## Calculated effective hole mass, mean nearest-neighbour distance and effective electron mass of crystals that contain iodine

The table that follows gathers 8 crystals that contain iodine together with their effective hole mass, mean nearest-neighbour distance and effective electron mass. The values are not measured but calculated, with r2SCAN+D4 as implemented in VASP 6.6.1. The column of mean atomic masses stands apart from the others: its values follow from the composition alone.

```
crystal,structure,mean atomic mass (u),hole mass (mₑ),mean nearest-neighbour distance (Å),electron mass (mₑ)
K4ICl3,Pm-3m,49,1.35,3.2621,0.422
Zn2IN,P3m1,68,0.24,2.1374,0.107
Cu2ICl,P4mm,72,0.87,2.4593,0.295
KI,rock salt,83,1.08,3.5283,0.338
Ag2ICl,P4mm,95,0.75,2.7182,0.240
BiSI,Pnma,123,1.07,2.7976,0.362
BiTeI,P6_3mc,154,0.81,3.1212,0.348
BiI,C2/m,168,0.53,3.0848,0.206
```

On the whole, crystals with a larger mean nearest-neighbour distance also have a larger effective hole mass, although the rule is not without exceptions. Consider BiI and Cu2ICl. The mean nearest-neighbour distance is 3.0848 Å for BiI and 2.4593 Å for Cu2ICl, so BiI has the larger mean nearest-neighbour distance. Its effective hole mass, however, is smaller: 0.53 mₑ, as against 0.87 mₑ. I find another exception in BiTeI and BiSI. With a mean nearest-neighbour distance of 3.1212 Å, BiTeI exceeds BiSI (2.7976 Å), but the effective hole mass of BiTeI, 0.81 mₑ, is smaller than the 1.07 mₑ found for BiSI. No crystal in the table exceeds KI in mean nearest-neighbour distance (3.5283 Å), and none falls below Zn2IN (2.1374 Å).